Data memo: density and volume per atom of crystals that contain chlorine

Scope: 11 crystals that contain chlorine. Quantities: density and volume per atom. Method: PBE, run in the unnamed plane-wave code. The mean atomic mass is not a calculated result. It follows from the chemical formula.

```
crystal,structure,density (g/cm³),volume per atom (Å³),mean atomic mass (u)
Pd3Cl,Cu3Au type,8.93,16.49,88.68
NaCl,wurtzite,1.73,27.98,29.22
NaCl,zinc blende,1.59,30.57,29.22
Cs2Cl,Pnnm,2.62,63.56,100.42
Au3Cl2,P-3m1,8.97,24.49,132.36
AgCl,Cmcm,5.38,22.10,71.66
NaCl,I-4m2,1.59,30.58,29.22
Zr5Cl,P-6m2,6.21,21.91,81.93
Ge2Cl,P-3m1,3.45,28.99,60.24
EuCl3,P6/mmm,4.00,26.79,64.58
TlPbCl3,cubic perovskite,4.67,36.80,103.59
```

For the 3 crystals that contain sodium, the mean density is 1.64 g/cm³, compared with 5.53 g/cm³ for the others. As a rule, the density is higher for the crystals whose mean atomic mass is higher.

Cs2Cl departs from the tendency relative to AgCl: a higher mean atomic mass (100.42 u against 71.66 u) with a lower density (2.62 g/cm³ against 5.38 g/cm³). The heavier atoms of Cs2Cl would raise its density. Its volume per atom of 63.56 Å³, against 22.10 Å³ for AgCl, lowers it by more. Density being mean atomic mass divided by volume per atom, Cs2Cl ends up the less dense crystal. TlPbCl3 also runs against the tendency. Its mean atomic mass is higher than that of Pd3Cl (103.59 u against 88.68 u), yet its density is lower than that of Pd3Cl (4.67 g/cm³ against 8.93 g/cm³). TlPbCl3 is less dense than Pd3Cl because its atoms take up more room (36.80 Å³ against 16.49 Å³ per atom). Density is mean atomic mass over volume per atom, and the volume ratio exceeds the mass ratio.